Listed below are 11 crystals that contain lithium. For each, the density, longitudinal speed of sound, transverse speed of sound and band gap were calculated with PBE, using the unnamed plane-wave code.

```
crystal       structure  density (g/cm³)  longitudinal speed of sound (km/s)  transverse speed of sound (km/s)  band gap (eV)
Rb2LiAu3          P-3m1            6.298                               2.073                               1.1           0.28
RbLi2Au3          P-3m1            8.021                               2.308                               1.2           0.00
LiAgCl2          Pmn2_1            3.193                               3.163                               1.4           2.39
Li4GeCS6             Cm            2.069                               4.352                               2.2           1.26
Li7Sn2             Cmmm            2.974                               4.494                               2.9           0.00
NaLi3H8Cl4O4       C2/m            1.727                               4.817                               2.7           5.17
Sr3LiTaO6          R-3c            5.711                               5.196                               2.9           3.89
SrLiN          P4_2/mmc            3.299                               5.277                               2.9           0.26
Li2S           P6_3/mmc            1.790                               5.876                               3.0           3.60
LiNbO3              R3c            4.506                               6.261                               3.5           3.54
Li2TaPO6            R-3            5.859                               7.725                               4.6           3.55
```

Among these crystals, the longitudinal speed of sound is highest for Li2TaPO6 (7.725 km/s). It is lowest for Rb2LiAu3 (2.073 km/s). The longitudinal speed of sound mostly rises with the transverse speed of sound. Crystals with a higher transverse speed of sound usually show a higher longitudinal speed of sound. Li7Sn2 and NaLi3H8Cl4O4 form an exception. The transverse speed of sound of Li7Sn2 is 2.9 km/s, against 2.7 km/s for NaLi3H8Cl4O4. The longitudinal speed of sound of Li7Sn2 is 4.494 km/s, which is lower than the 4.817 km/s of NaLi3H8Cl4O4. A mean longitudinal speed of sound of 6.000 km/s holds for the 4 crystals that contain oxygen. The remaining crystals give a mean of 3.935 km/s.